Below are the gap between filled and empty levels and maximum atomic spin moment of 16 point defects in crystals that contain silicon. They were calculated with PBEsol. The program was the unnamed code.

```
crystal     crystal structure                                      defect  gap between filled and empty levels (eV)  max. spin moment of an atom (μB)
K2SiF6                  Fm-3m                 F vacancy, cell of 35 atoms                                      1.40                              0.09
SiGeO4                 C222_1                   P-doped, cell of 24 atoms                                      1.11                              0.35
Si2Ge3SnN8                 Pm            N interstitial, cell of 29 atoms                                      0.60                              0.23
CdSiP2                  I-42d                  Ti-doped, cell of 40 atoms                                      0.30                              1.13
In2Si2O7                 C2/m                  Ag-doped, cell of 33 atoms                                      0.30                              0.75
MgZnSi2O6                  R3                                     12.5% V                                      0.26                              0.76
Si3GeO8                    C2                   B-doped, cell of 48 atoms                                      0.11                              0.20
Si3N4                   I-43d            N interstitial, cell of 29 atoms                                      0.10                              0.22
ZrHfSi2O8               I-4m2  Si vacancy (site 2 of 2), cell of 47 atoms                                      0.06                              0.77
CoSi                    P2_13                   V-doped, cell of 32 atoms                                      0.00                              0.71
ZnSiN2                 Pna2_1                  In-doped, cell of 32 atoms                                      0.00                              0.12
Ni2SiO4                spinel                   S-doped, cell of 28 atoms                                      0.00                              1.58
SiO2                   C222_1                  Ga-doped, cell of 36 atoms                                      0.00                              0.13
Si5GeN8                   I-4                                      20% In                                      0.00                              0.11
SiGeN2O                  P2_1                  Ga-doped, cell of 30 atoms                                      0.00                              0.14
Y2Si2O7                P2_1/m                  Ga-doped, cell of 44 atoms                                      0.00                              0.11
```

No crystal in the table has a maximum atomic spin moment above that of S-doped Ni2SiO4, which is 1.58 μB. None has a maximum atomic spin moment below that of the F vacancy in K2SiF6, which is 0.09 μB. The maximum atomic spin moment does not follow the gap between filled and empty levels in any clear way here.